## Calculated layer spacing, ionisation energy and electron affinity of sheets that contain bromine

The table below lists the layer spacing, ionisation energy and electron affinity of 8 sheets that contain bromine, all calculated with PBE+D3(BJ) in GPAW.

| crystal | form | layer spacing (Å) | ionisation energy (eV) | electron affinity (eV) |
|---|---|---|---|---|
| YBr3 | 3 layers | 6.3976 | 7.36 | 3.6 |
| NbSe2Br2 | 2 layers | 6.6168 | 5.12 | 4.2 |
| ZrBrN | parallel, Br over Zr | 9.7564 | 6.18 | 4.6 |
| SbBrO | 2 layers | 8.2493 | 6.61 | 5.0 |
| SbBr3 | 4 layers | 6.4205 | 6.51 | 4.3 |
| Nb3Br8 | 2 layers | 6.4581 | 4.50 | 4.3 |
| NiBr2 | turned 180°, Br over Br | 6.6006 | 5.90 | 5.2 |
| MgBr2 | 2 layers | 6.3003 | 7.32 | 2.6 |

The layer spacing is largest for ZrBrN, at 9.7564 Å, and smallest for MgBr2, at 6.3003 Å. The electron affinity and the layer spacing tend to rise together: where the electron affinity is larger, the layer spacing is usually larger too. A case that runs against it is NiBr2, whose electron affinity of 5.2 eV exceeds the 4.6 eV of ZrBrN, while its layer spacing of 6.6006 Å is smaller than the value for ZrBrN, 9.7564 Å.